Table of change in volume per atom, distance to the site's neighbours and substitution energy for phosphorus-doped crystals

The following 13 phosphorus-doped crystals are shown with change in volume per atom, distance to the site's neighbours and substitution energy. The calculations used PBEsol and were run in the unnamed code.

\begin{tabular}{lrrrrr}
\hline
crystal & crystal structure & defect & change in volume (\%) & mean distance to neighbours (Å) & substitution energy (eV) \\
\hline
Ga2Ag2Te3S & C2 & P-doped, cell of 32 atoms & -2.47 & 2.381 & 0.9 \\
Sr3SnO & Pm-3m & P-doped, cell of 35 atoms & -1.41 & 3.566 & 0.4 \\
Hf5Te4 & I4/m & P-doped, cell of 27 atoms & -1.15 & 2.674 & -0.5 \\
Si3Sn & Cm & P-doped, cell of 24 atoms & -1.12 & 2.488 & -0.1 \\
CdCu2SnSe4 & I-42m & P-doped, cell of 32 atoms & -0.93 & 2.354 & 0.8 \\
SrS & rock salt & P-doped, cell of 54 atoms & 0.31 & 3.024 & 3.6 \\
TaNbO5 & P2/m & P-doped, cell of 28 atoms & 2.68 & 2.478 & 5.3 \\
Ta3CN2 & Cm & P-doped, cell of 36 atoms & 2.70 & 2.356 & 2.8 \\
TaMoCN & P-6m2 & P-doped, cell of 32 atoms & 3.12 & 2.344 & 1.7 \\
Ni2B & I4/mcm & P-doped, cell of 24 atoms & 3.22 & 2.209 & -0.2 \\
Y3BiO3 & C2/m & P-doped, cell of 28 atoms & 3.82 & 2.651 & 4.0 \\
ZnGeO3 & Pnma & P-doped, cell of 40 atoms & 4.32 & 2.265 & 6.2 \\
SnO2 & Pa-3 & P-doped, cell of 24 atoms & 8.01 & 2.172 & 5.2 \\
\hline
\end{tabular}

Most pairs of crystals follow one pattern. The one with the larger distance to the site's neighbours has the smaller change in volume per atom. Compare P-doped SrS and P-doped Ga2Ag2Te3S. The distance to the site's neighbours is larger for P-doped SrS (3.024 Å) than for P-doped Ga2Ag2Te3S (2.381 Å). The change in volume per atom is larger for P-doped SrS (0.31 %) than for P-doped Ga2Ag2Te3S (-2.47 %). P-doped Y3BiO3 against P-doped CdCu2SnSe4 is a further exception. For P-doped Y3BiO3 the distance to the site's neighbours is 2.651 Å, for P-doped CdCu2SnSe4 it is 2.354 Å, so P-doped Y3BiO3 has the larger distance to the site's neighbours. The change in volume per atom of P-doped Y3BiO3 is 3.82 %, which is larger than -0.93 %. The distance to the site's neighbours of P-doped Ga2Ag2Te3S (2.381 Å) is close to that of P-doped Ta3CN2 (2.356 Å). The change in volume per atom, though, is -2.47 % for P-doped Ga2Ag2Te3S and 2.70 % for P-doped Ta3CN2.